We calculated the change in volume per atom and density of states near the Fermi level for 8 yttrium-doped crystals with r2SCAN in the unnamed plane-wave code, and the results are listed below.

```
crystal,crystal structure,defect,change in volume (%),DOS within 0.4 eV of the Fermi level (states/eV per atom)
Ta,bcc,"Y-doped, cell of 32 atoms",1.303,1.260
La5Sb3,P6_3/mcm,"Y-doped, cell of 32 atoms",-0.839,0.935
LaTe,rock salt,"Y-doped, cell of 32 atoms",-0.888,0.681
W,bcc,"Y-doped, cell of 32 atoms",1.450,0.399
Ba5Ga5Sn,P-6m2,"Y-doped, cell of 33 atoms",-2.374,0.362
HfPt3,P6_3/mmc,"Y-doped, cell of 32 atoms",0.787,0.337
SrCu2O3,Pmmn,"Y-doped, cell of 48 atoms",-1.486,0.308
Zr3HfC4,Cmmm,"Y-doped, −2.4% biaxial strain in the (110) plane, cell of 32 atoms",0.834,0.144
```

For this set of crystals, there is no clear link between the density of states near the Fermi level and the change in volume per atom. The largest change in volume per atom belongs to Y-doped W (1.450 %), and the smallest to Y-doped Ba5Ga5Sn (-2.374 %).